# Crystals that contain silicon: density and mean nearest-neighbour distance

Using SOGGA as implemented in VASP, we obtain the density and mean nearest-neighbour distance of 9 crystals that contain silicon, shown in the table. The mean atomic mass is fixed by the formula and needs no calculation.

| crystal | mean atomic mass (u) | density (g/cm³) | mean nearest-neighbour distance (Å) |
|---|---|---|---|
| Hf3Si2 (P4/mbm) | 118.33 | 11.26 | 2.6018 |
| HfSi (Cmcm) | 103.29 | 10.38 | 2.5432 |
| Cu2HgSiO4 (Pmn2_1) | 52.47 | 7.44 | 1.8047 |
| HfSiO4 (I4_1md) | 45.10 | 7.43 | 1.8057 |
| CoNiSi2 (P2_1/m) | 43.45 | 6.28 | 2.2508 |
| ZrSi (Cmcm) | 59.65 | 5.78 | 2.5708 |
| SrGaSiH (P3m1) | 46.61 | 4.35 | 2.0950 |
| SiO2 (rutile) | 20.03 | 4.25 | 1.7664 |
| TiSi2 (Fddd) | 34.68 | 4.22 | 2.5180 |

A higher mean atomic mass largely goes together with a larger mean nearest-neighbour distance, though not for every pair of crystals. Cu2HgSiO4 departs from this trend: its mean atomic mass is higher than that of TiSi2 (52.47 u against 34.68 u), yet its mean nearest-neighbour distance is smaller (1.8047 Å against 2.5180 Å).